### Crystals that contain lead: volume per atom and density

For 13 crystals that contain lead, the volume per atom and density were computed at the PBEsol level with Quantum ESPRESSO. The table gives the results. The mean atomic mass listed here is derived from the formula rather than calculated.

| crystal | mean atomic mass (u) | volume per atom (Å³) | density (g/cm³) |
|---|---|---|---|
| SnPb2Te2Se (P-3m1) | 144.5 | 30.79 | 7.80 |
| GeSn2Pb (P3m1) | 129.3 | 32.94 | 6.52 |
| KPbSb (P4/nmm) | 122.7 | 37.41 | 5.45 |
| ZnPbS2 (R-3m) | 84.2 | 20.28 | 6.89 |
| SiPbP2 (I-42d) | 74.3 | 21.75 | 5.67 |
| HfTiPb2O6 (Pmm2) | 73.7 | 13.38 | 9.14 |
| TiPbSeO2 (Pmm2) | 73.2 | 17.51 | 6.94 |
| ZrSn2Pb3O9 (Amm2) | 72.9 | 14.02 | 8.64 |
| CdSnPbCl6 (P312) | 72.3 | 27.81 | 4.32 |
| MgWPb2O6 (Fm-3m) | 71.9 | 12.52 | 9.53 |
| SrCaPb2O6 (P4/mmm) | 63.8 | 14.89 | 7.12 |
| Mg2PbN2 (P-3m1) | 56.8 | 14.41 | 6.54 |
| Ag2PbP2O7 (P-1) | 49.7 | 13.72 | 6.02 |

At the top of the volume per atom range stands KPbSb with 37.41 Å³. At the bottom stands MgWPb2O6 with 12.52 Å³. In most pairs of crystals, the one with the higher mean atomic mass also has the larger volume per atom. HfTiPb2O6 and SrCaPb2O6 go against this tendency. HfTiPb2O6 has the higher mean atomic mass (73.7 u against 63.8 u), yet its volume per atom, 13.38 Å³, is smaller than that of SrCaPb2O6, 14.89 Å³. A similar mean atomic mass does not guarantee a similar volume per atom. TiPbSeO2 and CdSnPbCl6 have mean atomic masses of 73.2 u and 72.3 u but volumes per atom of 17.51 Å³ and 27.81 Å³.